Table of layer spacing, energy above the bulk and mean nearest-neighbour distance for sheets that contain zirconium

Values of layer spacing, energy above the bulk and mean nearest-neighbour distance are given for 9 sheets that contain zirconium. They were obtained from PET-OMat-S+D3(BJ) calculations run in UPET.

```
crystal        form  layer spacing (Å)  energy above the bulk (J/m²)  mean nearest-neighbour distance (Å)
ZrHfO4     2 layers               4.59                          0.46                                2.102
Zr3HfS8    2 layers               5.73                          0.43                                2.548
Zr2HfSnS8  2 layers               5.77                          0.40                                2.544
ZrSeS      4 layers               5.92                          0.44                                2.601
ZrHf2Se6   3 layers               6.07                          0.46                                2.670
ZrHfSnSe6  2 layers               6.08                          0.41                                2.688
ZrTe5      2 layers               7.10                          0.35                                2.891
ZrHfN2Cl2  2 layers               9.18                          0.28                                2.321
ZrBrN      2 layers               9.75                          0.32                                2.390
```

A larger layer spacing mostly goes with a lower energy above the bulk in these crystals. An exception is ZrHf2Se6: its layer spacing is larger than that of Zr3HfS8 (6.07 Å against 5.73 Å), yet its energy above the bulk is higher (0.46 J/m² against 0.43 J/m²).